For 7 crystals that contain barium, the table gives the minimum direct gap, density and effective electron mass that revTPSS calculations in VASP 6.6.1 yield.

```
crystal,minimum direct gap (eV),density (g/cm³),electron mass (mₑ)
BaS (rock salt),2.376,4.2,0.43
BaZrAl2O6 (I-42m),2.984,5.8,1.91
BaO (rock salt),2.009,5.9,0.47
BaTiO3 (Amm2),1.998,6.0,0.63
BaAl2SnO6 (I-42m),0.749,6.1,0.23
BaHfAl2O6 (I-42m),3.382,7.2,1.65
BaSn2PbO6 (I4mm),1.225,8.0,0.22
```

The minimum direct gap ranges from 0.749 eV for BaAl2SnO6 to 3.382 eV for BaHfAl2O6. When we move to crystals whose minimum direct gap is larger, the effective electron mass mostly becomes larger too. Compare BaS with BaTiO3: the minimum direct gap is 2.376 eV for BaS and 1.998 eV for BaTiO3, while the effective electron mass is 0.43 mₑ and 0.63 mₑ. So the crystal with the larger minimum direct gap here has the smaller effective electron mass.